# Results for films with (11-20) faces that contain arsenic: minimum direct gap and electron affinity

The following table gives the minimum direct gap and electron affinity of 10 films with (11-20) faces that contain arsenic. Every value in it was calculated with PBE+D3(BJ) in CP2K. These values rest on structures that had already been relaxed, using PBE rather than the present method.

| crystal | crystal structure | film | minimum direct gap (eV) | electron affinity (eV) |
|---|---|---|---|---|
| Al2AsP(11-20) | R3m | 6.0 Å | 0.3 | 5.21 |
| Al3As2P(11-20) | P3m1 | 6.0 Å | 0.4 | 5.18 |
| AlInAsP(11-20) | R3m | 6.2 Å | 0.5 | 4.75 |
| Ga2AsN(11-20) | P3m1 | 7.3 Å | 0.6 | 4.43 |
| In2AsP(11-20) | R3m | 8.6 Å | 1.0 | 4.08 |
| InAs(11-20) | wurtzite | 6.5 Å | 1.2 | 4.03 |
| Ga2SbAs(11-20) | R3m | 8.5 Å | 0.8 | 3.94 |
| GaIn2SbAs2(11-20) | P3m1 | 4.4 Å | 1.6 | 3.71 |
| Al3B3AsN5(11-20) | – | 9 Å, As at the surface | 1.7 | 3.55 |
| AlIn2As3(11-20) | P3m1 | 4.3 Å | 1.9 | 3.46 |

Of the crystals in the table, Al2AsP(11-20) has the largest electron affinity (5.21 eV) and AlIn2As3(11-20) the smallest (3.46 eV). If I compare two crystals from the table, the one with the larger minimum direct gap more often than not has the smaller electron affinity. I would point to In2AsP(11-20) and Ga2SbAs(11-20) as a case that goes against this. Although In2AsP(11-20) has the larger minimum direct gap (1.0 eV, compared with 0.8 eV), its electron affinity (4.08 eV) is larger than that of Ga2SbAs(11-20) (3.94 eV). Of the crystals in the table, 4 contain phosphorus. Their mean electron affinity is 4.80 eV, against 3.85 eV for the remaining ones.